This table collects the lattice parameter b and mean nearest-neighbour distance of 10 crystals of space group Cm that contain phosphorus. Each value was calculated in SIESTA with PBEsol+D3(BJ). Calculations of this kind do not show whether all of these crystals can be made, and some of them exist only on paper.

| crystal | b (Å) | mean nearest-neighbour distance (Å) |
|---|---|---|
| In7As3P4 | 4.2023 | 2.55 |
| Ga4SbAsP2 | 3.9879 | 2.39 |
| AlIn4SbAs5P | 4.1905 | 2.54 |
| AlGa6As5P2 | 3.9541 | 2.40 |
| AlGaIn4As5P | 4.1569 | 2.51 |
| AlIn4Sb2P3 | 4.2403 | 2.52 |
| GaIn4Sb2P3 | 4.2392 | 2.52 |
| AlIn4BAs5P | 4.0390 | 2.39 |
| AlGaInP3 | 3.9392 | 2.38 |
| In4BSb2P3 | 4.0199 | 2.38 |

- A crystal with a larger mean nearest-neighbour distance usually also has a larger lattice parameter b, with some exceptions.
- In7As3P4 and AlIn4Sb2P3 run against this tendency. In7As3P4 has the larger mean nearest-neighbour distance of the two (2.55 Å and 2.52 Å), while its lattice parameter b is smaller (4.2023 Å and 4.2403 Å).
- With 4.2403 Å, the lattice parameter b of AlIn4Sb2P3 is the largest in the table. That of AlGaInP3, 3.9392 Å, is the smallest.